Table of density of states near the Fermi level and change in volume per atom for point defects in crystals that contain hafnium

The table lists the density of states near the Fermi level and change in volume per atom of 8 point defects in crystals that contain hafnium, calculated with PBEsol in the unnamed code.

| crystal | crystal structure | defect | DOS within 0.4 eV of the Fermi level (states/eV per atom) | change in volume (%) |
|---|---|---|---|---|
| ZrHf2NbN4 | Cmmm | Cl-doped, cell of 32 atoms | 0.344 | 3.0 |
| HfTiSi4 | F222 | Bi-doped, cell of 36 atoms | 0.324 | 2.5 |
| HfTi7Si8 | Pm | 12.5% Al | 0.423 | 1.6 |
| Hf6O | P-31c | 25% C | 0.625 | 0.7 |
| HfNb3Mo2N6 | P3m1 | 4.17% O | 0.421 | 0.5 |
| HfTiSi2 | Pmn2_1 | 12.5% Zr | 0.348 | 0.3 |
| HfCoNiSi2 | I-4m2 | Cu-doped, cell of 25 atoms | 0.652 | −0.2 |
| BaHfZn2 | P4/mmm | Ta-doped, cell of 32 atoms | 0.682 | −0.5 |

On the whole, the change in volume per atom tends to be smaller where the density of states near the Fermi level is higher. HfTi7Si8 with 12.5% Al and HfTiSi2 with 12.5% Zr run against this trend. The density of states near the Fermi level of HfTi7Si8 with 12.5% Al is higher (0.423 states/eV per atom versus 0.348 states/eV per atom), while its change in volume per atom is larger (1.6 % versus 0.3 %). Cl-doped ZrHf2NbN4 and HfTiSi2 with 12.5% Zr are well matched in density of states near the Fermi level (0.344 states/eV per atom, 0.348 states/eV per atom) yet far apart in change in volume per atom (3.0 %, 0.3 %).